Table of minimum direct gaps for crystals of space group P2/m

The table lists minimum direct gaps for 10 crystals of space group P2/m, calculated with HSE06 in the unnamed code. Structures were relaxed beforehand with PBE. The mean atomic mass is taken from the formula, not computed.

```
crystal     mean atomic mass (u)  minimum direct gap (eV)
NaLaZrTiO6                  39.7                     3.85
Zr3GeO8                     39.5                     3.88
LiLaZrTiO6                  38.1                     3.76
Ca3Mg3N4                    24.9                     1.24
Mg3Zn3N4                    32.5                     1.83
Mg3HgO4                     42.2                     1.38
Ge4Te2SeS                   82.1                     0.50
Ti3GeO8                     28.7                     3.14
Pb4Te2SeS                  149.4                     1.03
KLaZrTiO6                   41.3                     3.96
```

The table shows no clear relation between mean atomic mass and minimum direct gap. KLaZrTiO6 has the largest minimum direct gap in the table (3.96 eV), and Ge4Te2SeS has the smallest minimum direct gap (0.50 eV).